**Point defects in crystals that contain magnesium compared by maximum gap near the Fermi level and defect formation energy**

This covers 13 point defects in crystals that contain magnesium. The maximum gap near the Fermi level and defect formation energy in the table were all obtained from PBEsol calculations in VASP 6.6.1.

| crystal | crystal structure | defect | max. gap near the Fermi level (eV) | defect formation energy (eV) |
|---|---|---|---|---|
| MgGa2O4 | R3m | Mg vacancy (4-fold site), cell of 27 atoms | 1.82 | 9.09 |
| Mg2GeO4 | spinel | Mg vacancy, cell of 27 atoms | 2.93 | 8.81 |
| MgCdCl4 | – | Cd vacancy, sheet, cell of 23 atoms | 2.37 | 5.01 |
| MgZn3CdSe5 | Imm2 | Se vacancy (site 5 of 5), cell of 29 atoms | 1.38 | 3.31 |
| Mg4TeSe3 | P3m1 | Te vacancy, cell of 31 atoms | 1.13 | 2.89 |
| MgZnCd4Se6 | Cm | Se vacancy (site 5 of 6), cell of 35 atoms | 1.35 | 2.41 |
| MgZn3O4 | P3m1 | Mg interstitial, cell of 33 atoms | 0.80 | 2.03 |
| MgZnSn2O6 | R3 | Sn-on-Zn antisite, cell of 40 atoms | 1.51 | 1.77 |
| MgTiAlInN4 | P3m1 | N vacancy (next to 1 Al, 1 In and 3 Mg), cell of 31 atoms | 0.85 | 1.73 |
| K6MgO4 | P6_3mc | Li interstitial, cell of 45 atoms | 1.77 | 1.15 |
| MgGeN2 | P3m1 | O interstitial, +1.6% biaxial strain in the (0001) plane, cell of 37 atoms | 0.26 | -0.40 |
| MgNiO3 | R-3 | Mg-on-Ni antisite, cell of 40 atoms | 0.95 | -1.06 |
| MgMn4O6 | P-1 | F interstitial, cell of 34 atoms | 0.41 | -2.30 |

The Mg vacancy in Mg2GeO4 has the largest maximum gap near the Fermi level in the table (2.93 eV), and the O interstitial in MgGeN2 has the smallest maximum gap near the Fermi level (0.26 eV). As a rule, a higher defect formation energy goes along with a larger maximum gap near the Fermi level in this table, though it doesn't hold for every pair. The Te vacancy in Mg4TeSe3 doesn't fit that tendency. Its defect formation energy is higher than that of the Li interstitial in K6MgO4 (2.89 eV against 1.15 eV), yet its maximum gap near the Fermi level is smaller (1.13 eV against 1.77 eV). The Se vacancy in MgZnCd4Se6 also goes against the trend when compared with the Sn-on-Zn antisite in MgZnSn2O6. Its defect formation energy is higher at 2.41 eV against 1.77 eV, while its maximum gap near the Fermi level is smaller at 1.35 eV against 1.51 eV. The defects are neutral, and their energies refer to atoms exchanged with the pure elements.